For each of 14 point defects in crystals that contain oxygen, the table shows the maximum gap near the Fermi level and maximum atomic spin moment. These are calculated values (vdW-DF2, SIESTA). The geometries used here had been relaxed with PBEsol first.

```
crystal    crystal structure                                      defect  max. gap near the Fermi level (eV)  max. spin moment of an atom (μB)
Zn4SiGeO8                I-4                Zn vacancy, cell of 27 atoms                               2.646                              0.28
Mg2SiGeO6                 R3                Ge vacancy, cell of 39 atoms                               3.689                              0.58
AlBO3                   R-3c                  Ge-doped, cell of 40 atoms                               3.407                              0.40
Cr2O3                   R-3c            F interstitial, cell of 41 atoms                               0.993                              2.51
BaO2                  I4/mmm                  Na-doped, cell of 24 atoms                               2.581                              0.10
NiO                     R-3m                Ni vacancy, cell of 27 atoms                               0.477                              1.34
Ta2O5                   Cmmm                  Mo-doped, cell of 28 atoms                               1.369                              0.72
GaAgO2                  R-3m            O interstitial, cell of 29 atoms                               0.246                              0.67
ZnSiO3                  C2/m            O interstitial, cell of 31 atoms                               2.663                              1.25
Ca6PtO8                Fm-3m   O vacancy (6-fold site), cell of 29 atoms                               1.655                              0.00
BaNiO3                P6_3mc                  Cu-doped, cell of 30 atoms                               0.599                              0.36
SnC3O8                    C2                   B-doped, cell of 24 atoms                               2.514                              0.15
ZrO2                P4_2/nmc                   P-doped, cell of 24 atoms                               0.949                              0.44
Al2O3                   C2/m  Al vacancy (6-fold site), cell of 29 atoms                               5.070                              0.51
```

The largest maximum gap near the Fermi level belongs to the Al vacancy in Al2O3 (5.070 eV), the smallest maximum gap near the Fermi level to the O interstitial in GaAgO2 (0.246 eV). There is no obvious link between the maximum gap near the Fermi level and the maximum atomic spin moment here.